**Calculated minimum direct gaps for crystals that contain antimony**

Using VASP with r2SCAN+D3(BJ), the minimum direct gaps were calculated for 16 crystals that contain antimony, and the results are collected in the table below. Before these calculations, the crystal structures were relaxed with PBEsol, which is another method. The column with the mean atomic mass follows from the formula alone and is not a calculated result.

```
crystal             minimum direct gap (eV)  mean atomic mass (u)
KSbO3 (Pnma)                           0.25                 41.77
KSbO3 (R-3)                            3.72                 41.77
SbF3 (Pnma)                            5.37                 44.69
Al2GaSbP2 (Cm)                         1.06                 51.23
Al2SbP (P3m1)                          0.69                 51.67
Cs2CuSbF6 (P4/mmm)                     0.16                 56.51
Al3Sb2P (I-4m2)                        1.19                 59.24
Al5GaSb3As3 (Pm)                       0.93                 66.22
Al3GaSb4 (R3m)                         0.95                 79.71
GaAlSb2 (Cm)                           0.74                 85.06
YbMg2Sb2 (P-3m1)                       1.92                 93.04
InAlSb2 (F-43m)                        0.97                 96.33
InAlSb2 (P-4m2)                        1.04                 96.33
InAlSb2 (Pmc2_1)                       0.91                 96.33
AlGaIn2Sb4 (Pm)                        0.53                101.67
KAg2SbTe4 (I-42m)                      0.44                110.87
```

SbF3 has the largest minimum direct gap in the table (5.37 eV), while the smallest minimum direct gap belongs to Cs2CuSbF6 (0.16 eV). Comparing the mean atomic mass with the minimum direct gap does not show a clear pattern in this table.

The calculations describe the crystals as they would be, but they do not show whether all of them can be made. Some exist only on paper.